The table lists the density of states near the Fermi level and work function of 15 films that contain tungsten, calculated with LDA in VASP 6.6.1. Structural relaxation was done beforehand with PBE, a different method from that of the calculations themselves.

| crystal | crystal structure | film | DOS within 0.2 eV of the Fermi level (states/eV per atom) | work function (eV) |
|---|---|---|---|---|
| Al5W(10-10) | P6_322 | 12.8 Å | 0.4 | 4.3 |
| Ta5W2N7(11-20) | – | 10 Å, W at the surface | 0.4 | 5.0 |
| TaWO4(010) | Cmmm | 14.2 Å | 0.4 | 5.3 |
| W3MoSi8(010) | Cmmm | 11.8 Å | 0.5 | 4.6 |
| W4BO(100) | I-4m2 | 8.7 Å | 0.5 | 4.9 |
| W5Si5Ge3Sn2(100) | – | 8 Å, Sn at the surface | 0.6 | 4.8 |
| WN(11-20) | WC type | 8.6 Å | 0.6 | 4.8 |
| W2SiGe3(010) | Amm2 | 9.4 Å | 0.6 | 4.7 |
| HfWN2(11-20) | P-6m2 | 3.7 Å | 0.6 | 3.5 |
| Ti2W5Si5Ge3(100) | – | 8 Å, Ti at the surface | 0.6 | 4.4 |
| W2Mo3(100) | C2/m | 19.4 Å | 0.7 | 4.4 |
| W3Si5Ge(010) | Fmm2 | 6.9 Å | 0.7 | 4.6 |
| TiWO4(010) | Cmmm | 6.9 Å | 0.8 | 5.6 |
| NbWMo2(010) | Cmm2 | 9.1 Å | 0.8 | 4.8 |
| Nb3W2Mo(11-20) | P3m1 | 9.1 Å | 0.9 | 4.8 |

The work function ranges from 3.5 eV for HfWN2(11-20) to 5.6 eV for TiWO4(010). No consistent pattern links the density of states near the Fermi level to the work function in these data. A mean work function of 5.3 eV is found for the 3 crystals that contain oxygen, against 4.6 eV for all other entries.